# Table of crystals of the CdI2 type with lattice parameter c and maximum zone-centre phonon frequency without LO shift

The table lists lattice parameter c and maximum zone-centre phonon frequency without LO shift for 8 crystals of the CdI2 type. We compute all values with SevenNet-0 in SevenNet 0.13.0.

| crystal | c (Å) | max. phonon at Γ, no LO shift (cm⁻¹) |
|---|---|---|
| BaSn2 | 5.45 | 133 |
| BaGe2 | 5.23 | 152 |
| NbMo2 | 2.84 | 155 |
| CoAg2 | 6.98 | 199 |
| Co2Ni | 6.10 | 270 |
| Al2Ni | 5.93 | 394 |
| Al2Ru | 6.35 | 418 |
| Ta2C | 4.96 | 557 |

The maximum zone-centre phonon frequency without LO shift and the lattice parameter c vary here without any clear connection. The maximum zone-centre phonon frequency without LO shift hardly separates BaGe2 (152 cm⁻¹) from NbMo2 (155 cm⁻¹). The lattice parameter c does, with 5.23 Å against 2.84 Å.